Here we look at 11 crystals that contain indium. For each one, the longitudinal speed of sound and elastic constant C44 were computed with PW91, using SIESTA, and the results are collected in the table.

| crystal | longitudinal speed of sound (km/s) | C44 (GPa) |
|---|---|---|
| InP (wurtzite) | 4.75 | 26.2 |
| ScIn3 (Cu3Au type) | 3.48 | 19.8 |
| In2SbP (R3m) | 3.88 | 20.5 |
| Sc2InN3 (P-3m1) | 7.70 | 90.0 |
| MgZnIn4O8 (F-43m) | 5.93 | 68.4 |
| LuAlIn2 (P4/mmm) | 3.56 | 29.7 |
| Cs2NaInF6 (Fm-3m) | 3.76 | 21.8 |
| InN (zinc blende) | 5.17 | 70.6 |
| ScInO3 (R3c) | 6.77 | 66.3 |
| Ba3In2Cl2O5 (I4/mmm) | 4.29 | 22.7 |
| AlIn2SbP2 (I-4m2) | 4.62 | 34.3 |

The highest longitudinal speed of sound belongs to Sc2InN3 (7.70 km/s), the lowest to ScIn3 (3.48 km/s). Sort the rows by longitudinal speed of sound and the elastic constant C44 mostly climbs along with it, so a higher longitudinal speed of sound usually means a higher elastic constant C44. In2SbP and LuAlIn2 run against this tendency. In2SbP has the higher longitudinal speed of sound of the two (3.88 km/s and 3.56 km/s), while its elastic constant C44 is lower (20.5 GPa and 29.7 GPa). The 3 crystals that contain scandium have a mean longitudinal speed of sound of 5.98 km/s. For the others the mean is 4.50 km/s.